# Calculated density of states near the Fermi level and Fermi velocity for crystals that contain tungsten

The table lists the density of states near the Fermi level and Fermi velocity of 10 crystals that contain tungsten, calculated with rev-vdW-DF2 in CP2K. The geometries had been relaxed with a different method, r2SCAN, prior to these calculations.

| crystal | structure | DOS within 0.2 eV of the Fermi level (states/eV per atom) | mean Fermi velocity (×10⁵ m/s) |
|---|---|---|---|
| TiW | Cmmm | 1.39 | 4.107 |
| PtIrWMo | Pmmm | 0.60 | 4.896 |
| RhW | Pmma | 0.72 | 5.285 |
| TaWN2 | P-6m2 | 0.43 | 5.345 |
| IrRuWMo | Pmmm | 0.77 | 6.118 |
| WMoN2 | P-6m2 | 0.54 | 6.180 |
| Al2WMo | C2/m | 0.52 | 6.473 |
| WB | Cmcm | 0.40 | 6.672 |
| RhIrWMo | Pmmm | 0.50 | 7.054 |
| TaWMo | Fmm2 | 0.50 | 7.447 |

A higher density of states near the Fermi level generally went together with a lower Fermi velocity. Al2WMo and TaWN2 did not follow this tendency. Al2WMo had the higher density of states near the Fermi level of the two (0.52 states/eV per atom against 0.43 states/eV per atom), but its Fermi velocity of 6.473 ×10⁵ m/s was higher than the 5.345 ×10⁵ m/s of TaWN2. A further case was recorded for IrRuWMo and PtIrWMo: although the density of states near the Fermi level of IrRuWMo (0.77 states/eV per atom) was higher than that of PtIrWMo (0.60 states/eV per atom), the Fermi velocity of IrRuWMo (6.118 ×10⁵ m/s) was higher than that of PtIrWMo (4.896 ×10⁵ m/s). At 1.39 states/eV per atom, TiW showed the highest density of states near the Fermi level of the table. WB showed the lowest density of states near the Fermi level, at 0.40 states/eV per atom.